Computed net spin moment per atom and volume per atom for a set of crystals of space group C2/m

The table lists 10 crystals of space group C2/m with their net spin moment per atom and volume per atom, calculated with PBE in VASP.

| crystal | net moment per atom (μB) | volume per atom (Å³) |
|---|---|---|
| Ba2Ni5Ge4 | 0.000 | 19.4 |
| Fe4Ni3Pt | 1.626 | 12.0 |
| Mn2Fe3 | 1.657 | 11.2 |
| Fe2Pt | 1.951 | 13.4 |
| CoPdSn2Sb4 | 0.000 | 25.4 |
| MnCdTe2 | 0.000 | 26.4 |
| Y3CoSi3 | 0.000 | 19.7 |
| TiTaMn4 | 0.000 | 12.9 |
| Fe2Ni3 | 1.415 | 11.2 |
| MnCrAl24 | 0.000 | 16.2 |

Mean volume per atom: 11.9 Å³ for the 4 crystals that contain iron, 20.0 Å³ for all others. A larger net spin moment per atom tends to go with a smaller volume per atom, though not in every case. Fe2Pt and Fe2Ni3 run against this. Fe2Pt has the larger net spin moment per atom (1.951 μB against 1.415 μB), but its volume per atom, 13.4 Å³, is larger than the 11.2 Å³ of Fe2Ni3.